Point defects in crystals that contain silver: calculated distance to the site's neighbours and change in volume per atom

Here we look at 8 point defects in crystals that contain silver. Their distance to the site's neighbours and change in volume per atom, as listed below, are results of calculations with PBEsol, performed in VASP 6.6.1.

```
crystal    crystal structure                                            defect  mean distance to neighbours (Å)  change in volume (%)
Ag                       fcc                        Li-doped, cell of 27 atoms                           2.8422                -0.509
Ni7Ag                  Fm-3m                                          3.57% Co                           2.5021                 0.010
Ag2O                P4_2/nnm  12.5% N, −0.8% biaxial strain in the (001) plane                           1.9772                -0.914
Ag2AuSn                 P3m1                                          12.5% Cd                           3.0459                 1.740
Al5Ag                   C2/m                        Sn-doped, cell of 36 atoms                           2.9411                 1.731
AlAgS2                  P3m1                                             25% P                           2.5607                -0.580
AgBiSe2                 R-3m                                          7.14% Sb                           2.9320                 0.593
Y2CoAgBi2                R3m                        Hf-doped, cell of 24 atoms                           2.3484                -0.828
```

In most cases, a crystal whose change in volume per atom is larger also has a distance to the site's neighbours that is larger. The tendency does not hold for every pair. Compare Ni7Ag with 3.57% Co and Li-doped Ag: Ni7Ag with 3.57% Co has the larger change in volume per atom (0.010 % against -0.509 %), while its distance to the site's neighbours is smaller (2.5021 Å against 2.8422 Å). Among these crystals, the distance to the site's neighbours is largest for Ag2AuSn with 12.5% Cd and smallest for Ag2O with 12.5% N, with values of 3.0459 Å and 1.9772 Å respectively.